# Calculated band gap, volume per atom and density for crystals that contain tin

Below are 15 crystals that contain tin. For each one, the table gives band gap, volume per atom and density. The values come from revPBE calculations in Quantum ESPRESSO 7.5.

\begin{tabular}{lrrrr}
\hline
crystal & structure & band gap (eV) & volume per atom (Å³) & density (g/cm³) \\
\hline
TaAlSn2O6 & P4/mmm & 1.3 & 12.46 & 7.2 \\
CaSnO3 & cubic perovskite & 1.2 & 13.62 & 5.0 \\
SnPbO3 & cubic perovskite & 0.9 & 14.26 & 8.7 \\
ScSnSe2I & I-4m2 & 0.8 & 35.31 & 4.2 \\
SnC & zinc blende & 0.6 & 16.62 & 6.5 \\
SnO2 & rutile & 0.6 & 12.77 & 6.5 \\
ZrPdSn & half-Heusler & 0.5 & 22.05 & 7.9 \\
HfPdSn & half-Heusler & 0.4 & 21.91 & 10.2 \\
SiSn & zinc blende & 0.3 & 28.32 & 4.3 \\
FeSn2H6 & Fm-3m & 0.2 & 10.74 & 5.1 \\
Cr6SiSnB & P-6 & 0.0 & 12.50 & 6.9 \\
Zr6SiSnB & P-6 & 0.0 & 20.10 & 6.5 \\
Ti6SiSnB & P-6 & 0.0 & 16.08 & 5.1 \\
Hf6SiSnB & P-6 & 0.0 & 19.38 & 11.7 \\
Sc6SiSnB & P-6 & 0.0 & 20.56 & 3.8 \\
\hline
\end{tabular}

Band gap does not tell us much about volume per atom here. There is no clear pattern. Group the crystals. 4 of them contain oxygen, with a mean band gap of 1.0 eV. The others give a mean of 0.3 eV.